### Density of states near the Fermi level, outward shift of the neighbours, maximum shift of a host atom and defect formation energy of point defects in crystals that contain niobium

Listed here are 8 point defects in crystals that contain niobium and their density of states near the Fermi level, outward shift of the neighbours, maximum shift of a host atom and defect formation energy, each value calculated by the unnamed code with PBE.

| crystal | crystal structure | defect | DOS within 0.4 eV of the Fermi level (states/eV per atom) | mean outward shift of neighbours (Å) | max. shift of a host atom (Å) | defect formation energy (eV) |
|---|---|---|---|---|---|---|
| Ta2Nb3N5 | P-6m2 | Nb-on-Ta antisite, cell of 40 atoms | 0.101 | 0.0 | 0.012 | -0.01 |
| TiNbAl6 | Cmmm | Nb-on-Ti antisite, cell of 48 atoms | 0.310 | 0.0 | 0.015 | -0.11 |
| Nb4PC2S | P-6m2 | S-on-P antisite, +2.4% biaxial strain in the (0001) plane, cell of 32 atoms | 0.401 | 0.0 | 0.034 | -0.13 |
| Zr2Hf2NbN5 | R3m | N vacancy (next to 3 Nb and 3 Zr), cell of 39 atoms | 0.345 | 0.0 | 0.036 | 2.17 |
| NbReSi | P-62m | Si vacancy (9-fold site), cell of 26 atoms | 0.457 | -0.1 | 0.107 | 2.15 |
| Hf2Nb3WN6 | P3m1 | W vacancy, cell of 47 atoms | 0.315 | 0.1 | 0.120 | -0.92 |
| NbN | WC type | Nb vacancy, −0.8% biaxial strain in the (0001) plane, cell of 35 atoms | 0.214 | 0.1 | 0.157 | 1.11 |
| TaNbVN3 | Amm2 | V vacancy, cell of 29 atoms | 0.298 | 0.1 | 0.161 | 3.90 |

A larger outward shift of the neighbours generally goes with a larger maximum shift of a host atom here, though not in every case. One exception: the outward shift of the neighbours of the Nb-on-Ta antisite in Ta2Nb3N5 is larger than that of the Si vacancy in NbReSi, 0.0 Å against -0.1 Å, yet its maximum shift of a host atom, 0.012 Å, is smaller than 0.107 Å. Each defect is neutral, and its energy is for atoms exchanged with the pure elements.